The following table gives the density of states near the Fermi level and net spin moment per atom of 9 crystals that contain praseodymium. The values are results of PBE calculations carried out in VASP 6.6.1.

```
crystal    structure  DOS within 0.2 eV of the Fermi level (states/eV per atom)  net moment per atom (μB)
PrInPdO4        I4mm                                                        0.6                     0.248
PrLuSn6       P4/mmm                                                        0.9                     0.303
PrCo2Si2      I4/mmm                                                        1.5                     0.386
PrTiO3          R-3c                                                        1.2                     0.499
PrMn2Ge2C     P4/mmm                                                        1.6                     0.651
PrAuSn      P6_3/mmc                                                        1.9                     0.725
Pr2VCrO6      P4/mmm                                                        1.8                     0.893
PrN        rock salt                                                        2.7                     0.950
PrP        rock salt                                                        3.1                     0.991
```

On the whole, the net spin moment per atom is larger where the density of states near the Fermi level is higher. PrCo2Si2 and PrTiO3 do not fit the pattern. With 1.5 states/eV per atom, PrCo2Si2 has a higher density of states near the Fermi level than PrTiO3 with 1.2 states/eV per atom, yet the net spin moment per atom of PrCo2Si2 (0.386 μB) is smaller than that of PrTiO3 (0.499 μB). The 3 crystals that contain oxygen have a mean density of states near the Fermi level of 1.2 states/eV per atom, the remainder one of 1.9 states/eV per atom.